## Crystals that contain oxygen: band gap and volume per atom

Here we collect calculated band gap and volume per atom for 10 crystals that contain oxygen. The calculations used PBE+D3(BJ) and were run in SIESTA 5.4.2.

| crystal | structure | band gap (eV) | volume per atom (Å³) |
|---|---|---|---|
| Sr3PbO | Pm-3m | 0.000 | 27.190 |
| ZnCdSnO4 | Pmma | 0.324 | 13.282 |
| BaSn2PbO6 | Pmm2 | 0.428 | 14.505 |
| SrSnO3 | cubic perovskite | 0.677 | 13.932 |
| MgZnCd2S2O2 | Amm2 | 1.274 | 19.217 |
| RbAgO | I4/mmm | 1.420 | 24.328 |
| Cs4AgAu3O4 | Fmm2 | 1.469 | 26.857 |
| BaNa2SnO4 | C2/m | 1.485 | 15.566 |
| MgZnO2 | R3m | 1.635 | 12.096 |
| Ba2SO | R-3m | 2.108 | 26.404 |

Sorting the table by volume per atom does not bring the band gap into any recognizable order. The volume per atom is largest for Sr3PbO (27.190 Å³) and smallest for MgZnO2 (12.096 Å³). With PBE+D3(BJ), calculated band gaps tend to be smaller than measured ones, so the values here should be read with that in mind.